### Volume per atom and formation energy of crystals that contain bismuth

The values of volume per atom and formation energy shown here for 12 crystals that contain bismuth were obtained from calculations with PBEsol, run in VASP.

| crystal | structure | volume per atom (Å³) | formation energy (eV/atom) |
|---|---|---|---|
| K2InBiI6 | Fm-3m | 46.91 | -0.9728 |
| CaZn2BiSb | Pmmm | 28.12 | -0.0291 |
| AuBiPI | R3m | 27.76 | -0.1006 |
| Al2BiSe4 | P4/nnc | 26.57 | -0.7119 |
| InAu2SnBi2 | R3m | 26.19 | -0.0902 |
| SrCuBiS3 | Cmcm | 21.90 | -0.9499 |
| GaBiO3 | R-3 | 14.40 | -1.5594 |
| Cd2Bi2O7 | Fd-3m | 13.93 | -0.9599 |
| TlW2BiO6 | Pmm2 | 12.91 | -1.4963 |
| V2BiSbO8 | P422 | 12.07 | -1.9521 |
| Sc6InBiN8 | C2/m | 12.02 | -1.3686 |
| ScRu2BiO6 | P4/mmm | 11.71 | -1.2037 |

Among these crystals, K2InBiI6 has the largest volume per atom, 46.91 Å³, and ScRu2BiO6 has the smallest, 11.71 Å³. In most pairs of crystals, the one with the higher formation energy also has the larger volume per atom. The tendency does not hold for InAu2SnBi2 and K2InBiI6. Although the formation energy of InAu2SnBi2 is higher (-0.0902 eV/atom compared with -0.9728 eV/atom), its volume per atom of 26.19 Å³ is smaller than the 46.91 Å³ of K2InBiI6. For K2InBiI6 and Cd2Bi2O7, the formation energy is nearly equal (-0.9728 eV/atom against -0.9599 eV/atom), whereas the volume per atom differs markedly (46.91 Å³ against 13.93 Å³). The mean volume per atom is 13.00 Å³ for the 5 crystals that contain oxygen and 27.07 Å³ for all other entries.